**Calculated elastic constant C44, elastic constant C13 and minimum optical phonon frequency for crystals that contain copper**

Below are 17 crystals that contain copper, each with its elastic constant C44, elastic constant C13 and minimum optical phonon frequency as calculated with SevenNet-l3i5 in SevenNet.

```
crystal,C44 (GPa),C13 (GPa),min. optical phonon at Γ (cm⁻¹)
NiCuIrRu (P4mm),120,210.88,103
MnZn2Cu (P4/mmm),44,97.72,101
NiCu2Ir (P4mm),85,126.37,83
CaZrCu2Sn2 (R3m),34,48.72,82
Al2Cu2Rh (R3m),48,109.84,76
CoCu (P-3m1),49,139.12,72
NbMnCo3Cu3 (P-4m2),50,92.77,60
CoCu2Pt (R3m),47,98.16,59
CoCuSi2As2 (R3m),14,108.20,58
Zr2CuPt (P4/mmm),44,122.84,47
Cu3Ru2 (R-3m),35,109.81,44
InCuSe2 (R-3m),9,49.06,40
AlIn2Cu3O6 (P-3m1),25,107.94,34
Ba2CuS3 (P-6),3,14.03,32
Ga3InCu4O8 (P-3m1),29,108.72,30
CuAu5Sn6 (P-3m1),16,58.28,22
CuBiO3 (R-3c),44,68.91,-187
```

Crystals with a higher elastic constant C44 mostly have a higher minimum optical phonon frequency too. CuBiO3 and CoCuSi2As2 go against this. CuBiO3 has the higher elastic constant C44, 44 GPa to 14 GPa, while its minimum optical phonon frequency of −187 cm⁻¹ is lower than the 58 cm⁻¹ of CoCuSi2As2. Read a minus sign in the frequency column as an imaginary frequency. That tells us the structure, as set up, is not stable.